**The Fermi velocity and density of states near the Fermi level of crystals that contain carbon**

Below you will find 8 crystals that contain carbon. Their Fermi velocity and density of states near the Fermi level were calculated with LDA, and GPAW was the program used. The structures used here were relaxed beforehand with a different method, PBEsol. Keep in mind that the mean atomic mass needs no calculation of this kind, since the formula already fixes it.

| crystal | structure | mean Fermi velocity (×10⁵ m/s) | mean atomic mass (u) | DOS within 0.2 eV of the Fermi level (states/eV per atom) |
|---|---|---|---|---|
| TiTaC2 | R-3m | 6.7 | 63.2 | 0.30 |
| HfNbC2 | R-3m | 6.4 | 73.9 | 0.31 |
| NbWC | P3m1 | 6.3 | 96.3 | 0.36 |
| MoC | NiAs type | 3.6 | 54.0 | 0.38 |
| HfMoC2 | P4/mmm | 6.6 | 74.6 | 0.40 |
| GeC | rock salt | 6.9 | 42.3 | 0.42 |
| NbC | zinc blende | 5.3 | 52.5 | 0.51 |
| CdSiCO | P3m1 | 3.0 | 42.1 | 0.63 |

Looking down the column, CdSiCO has the highest density of states near the Fermi level in the table (0.63 states/eV per atom), while TiTaC2 has the lowest (0.30 states/eV per atom). As a general pattern, the density of states near the Fermi level tends to be lower where the mean atomic mass is higher. Some crystals may not follow it.

Exceptions do occur, such as NbWC compared with TiTaC2. With 96.3 u against 63.2 u, NbWC has the higher mean atomic mass, but its density of states near the Fermi level (0.36 states/eV per atom) is higher than that of TiTaC2 (0.30 states/eV per atom). Two crystals, GeC and CdSiCO, have nearly equal mean atomic mass (42.3 u, 42.1 u). Their density of states near the Fermi level, on the other hand, is clearly different: 0.42 states/eV per atom compared with 0.63 states/eV per atom.